Calculations with PBE, carried out in CP2K 2026.2, yielded the density, mean nearest-neighbour distance and density of states near the Fermi level of the 8 crystals that contain tungsten shown in the table. Calculations of this kind do not show whether all of these crystals can be made, and some of them exist only on paper.

| crystal | structure | density (g/cm³) | mean nearest-neighbour distance (Å) | DOS within 0.2 eV of the Fermi level (states/eV per atom) |
|---|---|---|---|---|
| HfWO4 | I-4m2 | 9.375 | 2.0145 | 0.44 |
| HfW4C5 | P-6m2 | 14.949 | 2.1977 | 0.36 |
| WP2 | Cmc2_1 | 9.149 | 2.2797 | 0.18 |
| TiVWC | R3m | 9.320 | 2.2828 | 0.77 |
| TaWMo2P4 | P-6m2 | 7.720 | 2.3818 | 0.82 |
| AlNiCuW | P4mm | 10.543 | 2.5425 | 0.53 |
| Zr2VW3 | Cmmm | 12.638 | 2.7084 | 1.09 |
| ReW | CsCl type | 19.869 | 2.7184 | 0.86 |

In most cases, the mean nearest-neighbour distance is larger where the density of states near the Fermi level is higher. The tendency is not followed by HfWO4 and WP2. Although the density of states near the Fermi level of HfWO4 is higher (0.44 states/eV per atom against 0.18 states/eV per atom), its mean nearest-neighbour distance is smaller than that of WP2 (2.0145 Å against 2.2797 Å). Values of mean nearest-neighbour distance extend from 2.0145 Å, calculated for HfWO4, up to 2.7184 Å, calculated for ReW.